## Mean nearest-neighbour distance and density of states near the Fermi level of single layers

Listed here are 13 single layers and their mean nearest-neighbour distance and density of states near the Fermi level, each value calculated by the unnamed code with PBEsol.

<table>
<tr><th>crystal</th><th>mean nearest-neighbour distance (Å)</th><th>DOS within 0.2 eV of the Fermi level (states/eV per atom)</th></tr>
<tr><td>LuTe3</td><td>2.869</td><td>0.327</td></tr>
<tr><td>NbMoTe4</td><td>2.726</td><td>0.732</td></tr>
<tr><td>LaNdS6</td><td>2.712</td><td>0.618</td></tr>
<tr><td>CoPd5I2</td><td>2.678</td><td>1.193</td></tr>
<tr><td>CoPd5Br2</td><td>2.643</td><td>1.200</td></tr>
<tr><td>TaAsCl</td><td>2.571</td><td>0.489</td></tr>
<tr><td>CoPd5Cl2</td><td>2.568</td><td>1.177</td></tr>
<tr><td>ZnGeSe3</td><td>2.513</td><td>0.322</td></tr>
<tr><td>Ta4WS10</td><td>2.440</td><td>0.502</td></tr>
<tr><td>Ta4MoS10</td><td>2.436</td><td>0.495</td></tr>
<tr><td>Ta4ReS10</td><td>2.425</td><td>0.478</td></tr>
<tr><td>ZnFePBr</td><td>2.369</td><td>0.503</td></tr>
<tr><td>NbO2</td><td>2.064</td><td>0.750</td></tr>
</table>

CoPd5Br2 has the highest density of states near the Fermi level at 1.200 states/eV per atom. ZnGeSe3 has the lowest density of states near the Fermi level at 0.322 states/eV per atom. No clear relation between density of states near the Fermi level and mean nearest-neighbour distance shows in this table. Density of states near the Fermi level averages 1.190 states/eV per atom over the 3 crystals that contain palladium and 0.522 states/eV per atom over the remaining ones.